Crystals of three elements: computed density, mean nearest-neighbour distance and density of states near the Fermi level

For 15 crystals of three elements, density, mean nearest-neighbour distance and density of states near the Fermi level were calculated with PBE in VASP. The table sums up what came out. The average atomic mass needs no calculation of this kind, since the formula fixes it.

```
crystal                    density (g/cm³)  mean nearest-neighbour distance (Å)  DOS within 0.2 eV of the Fermi level (states/eV per atom)  mean atomic mass (u)
CuAgAu (I4mm)                       12.793                                 2.71                                                       0.30                122.80
FeNi2Pt (C2/m)                      12.187                                 2.56                                                       1.29                 92.08
TaNb3Bi4 (Pmm2)                     11.555                                 2.89                                                       0.31                161.95
VWN2 (P4/mmm)                       11.279                                 2.12                                                       0.73                 65.70
ZrRuC (P-62m)                        8.873                                 2.38                                                       0.51                 68.10
NbV2In (Ama2)                        7.686                                 2.62                                                       1.30                 77.40
LaMnO3 (cubic perovskite)            6.767                                 2.11                                                       0.24                 48.37
Ni2CuO3 (I4/mmm)                     6.713                                 2.06                                                       0.55                 38.15
ZnAl2Pd (Heusler)                    6.236                                 2.69                                                       0.50                 56.44
LaNiSi (I4_1md)                      6.091                                 2.61                                                       0.77                 75.23
NaNbO2 (P3m1)                        5.256                                 2.17                                                       0.52                 36.97
Mg3Cu3As4 (P-43m)                    4.584                                 2.52                                                       0.50                 56.32
LiBiS3 (R-3c)                        4.476                                 2.46                                                       0.98                 62.42
AlSb2P3 (P-6m2)                      3.953                                 2.57                                                       0.32                 60.57
KFeF3 (cubic perovskite)             3.506                                 2.25                                                       0.86                 30.39
```

Of all the crystals listed, CuAgAu has the highest density (12.793 g/cm³) and KFeF3 the lowest (3.506 g/cm³). In most cases a higher mean atomic mass goes along with a higher density. LiBiS3 and Ni2CuO3 are a case where it does not hold. LiBiS3 has 62.42 u for mean atomic mass and Ni2CuO3 has 38.15 u, yet the density of LiBiS3 is lower, at 4.476 g/cm³ against 6.713 g/cm³. For LiBiS3, the larger volume per atom (23.16 Å³, versus 9.44 Å³ for Ni2CuO3) is what makes it less dense, even though its atoms are heavier on average.